We take 9 iron-doped crystals and compare their distance to the site's neighbours, change in volume per atom and substitution energy, calculated with PBEsol using VASP.

```
crystal     crystal structure                                                                defect  mean distance to neighbours (Å)  change in volume (%)  substitution energy (eV)
Al6Ga                    R-3m                                            Fe-doped, cell of 28 atoms                            2.767                  -2.8                     -0.17
AlB2                   P6/mmm                                            Fe-doped, cell of 24 atoms                            2.332                  -2.5                     -0.22
OsB2                     Pmmn                                            Fe-doped, cell of 24 atoms                            2.131                  -2.0                     -0.28
In2AsP                   P3m1                                            Fe-doped, cell of 36 atoms                            2.348                  -1.8                      1.68
HfTiN                    Cmmm                                            Fe-doped, cell of 24 atoms                            2.026                  -1.4                      2.11
Al2Ga2As3P                 Pm                                            Fe-doped, cell of 32 atoms                            2.361                  -0.5                      1.97
MgZn2O3                  P3m1                                            Fe-doped, cell of 36 atoms                            1.959                   0.3                      1.49
MgZn3O4                  P3m1                                            Fe-doped, cell of 32 atoms                            1.958                   0.4                      1.46
AlBN2                    P3m1  Fe-doped, −1.6% biaxial strain in the (0001) plane, cell of 36 atoms                            1.868                   0.8                      3.90
```

The largest distance to the site's neighbours belongs to Fe-doped Al6Ga, at 2.767 Å, and the smallest distance to the site's neighbours to Fe-doped AlBN2, at 1.868 Å. Distance to the site's neighbours and change in volume per atom roughly move against each other: where the distance to the site's neighbours is larger, the change in volume per atom is mostly smaller.

The trend fails for Fe-doped Al2Ga2As3P and Fe-doped OsB2. Fe-doped Al2Ga2As3P leads in distance to the site's neighbours, 2.361 Å to 2.131 Å, and yet its change in volume per atom of -0.5 % is larger than the -2.0 % of Fe-doped OsB2. Fe-doped AlB2 and Fe-doped Al2Ga2As3P match in distance to the site's neighbours, 2.332 Å to 2.361 Å, yet differ clearly in change in volume per atom, -2.5 % to -0.5 %. Averaged over the 4 crystals that contain aluminium, the distance to the site's neighbours is 2.332 Å, against 2.084 Å for the rest.

We treat the defects as neutral, with energies for atoms exchanged with the pure elements.